# Calculated gap between filled and empty levels and maximum atomic spin moment for point defects in crystals that contain caesium

Here you find calculated gap between filled and empty levels and maximum atomic spin moment for 10 point defects in crystals that contain caesium. The method is PBE, and the program is GPAW.

```
crystal     crystal structure                                                                      defect  gap between filled and empty levels (eV)  max. spin moment of an atom (μB)
CsKPdBr4                 Pmmm                                                 K vacancy, cell of 27 atoms                                       0.0                              0.12
Cs3ScV2O8               P-3m1                                 Cs vacancy (12-fold site), cell of 27 atoms                                       0.0                              0.06
Cs3SbAsI9                P3m1                                  Cs vacancy (site 1 of 3), cell of 27 atoms                                       0.0                              0.08
CsK3Br4                 Im-3m                                                                    12.5% Se                                       0.0                              0.34
CsBr                   I4/mmm  Br interstitial, −1.5% biaxial strain in the (001) plane, cell of 33 atoms                                       0.1                              0.28
Cs2CdPbCl6             P4/mmm                                                  Se-doped, cell of 40 atoms                                       0.1                              0.36
CsCu2I3                  Cmcm                                                  Se-doped, cell of 24 atoms                                       0.1                              0.16
CsLiBr2                P4/nmm                                  Br vacancy (6-fold site), cell of 31 atoms                                       0.2                              0.03
CsSb2S4                   P-1                                                Cs vacancy, cell of 27 atoms                                       0.3                              0.24
Cs2SnI3Br3               Fmm2                                                                     16.7% S                                       0.4                              0.30
```

Plot gap between filled and empty levels against maximum atomic spin moment for these crystals. The points show no clear pattern. Se-doped Cs2CdPbCl6 has the largest maximum atomic spin moment in the table, with 0.36 μB. The Br vacancy in CsLiBr2 has the smallest maximum atomic spin moment, with 0.03 μB.